The table below lists 12 films that contain iridium with their mean nearest-neighbour distance and work function. All values were calculated with r2SCAN in the unnamed plane-wave code.

```
crystal               crystal structure                     film  mean nearest-neighbour distance (Å)  work function (eV)
Mn3Ir(0001)                           –   8 Å, Mn at the surface                                2.351               5.070
Ti2NiIrGe2(100)                  Pmn2_1                    3.9 Å                                2.429               4.551
IrSnSe(001)                      P2_1/c                    8.9 Å                                2.479               4.812
Al2CoIr(110)                    Heusler                   16.5 Å                                2.487               4.975
Zn5Ga5Cu3Au2Ir5(100)                  –  10 Å, Au at the surface                                2.566               4.623
VRh5Ir3(100)                          –   8 Å, Ir at the surface                                2.575               4.870
LaIrGe3(100)                       I4mm                    8.9 Å                                2.582               4.171
VIr3(111)                    Cu3Au type                    6.6 Å                                2.613               5.348
Au2PtIr(11-20)                    P-6m2                    8.3 Å                                2.635               5.070
Rh5Ir(100)                            –  13 Å, Rh at the surface                                2.655               5.068
BaIrGe(100)                      P4/nmm                   10.5 Å                                2.674               2.500
In2Ir(110)                 antifluorite                    8.9 Å                                2.697               4.350
```

- Of all crystals here, BaIrGe(100) comes out with the smallest work function, 2.500 eV. At the other end is VIr3(111), with 5.348 eV.
- For these crystals, the work function and the mean nearest-neighbour distance appear to be unrelated.
- The 3 crystals that contain germanium have a mean work function of 3.741 eV, while the others average 4.910 eV.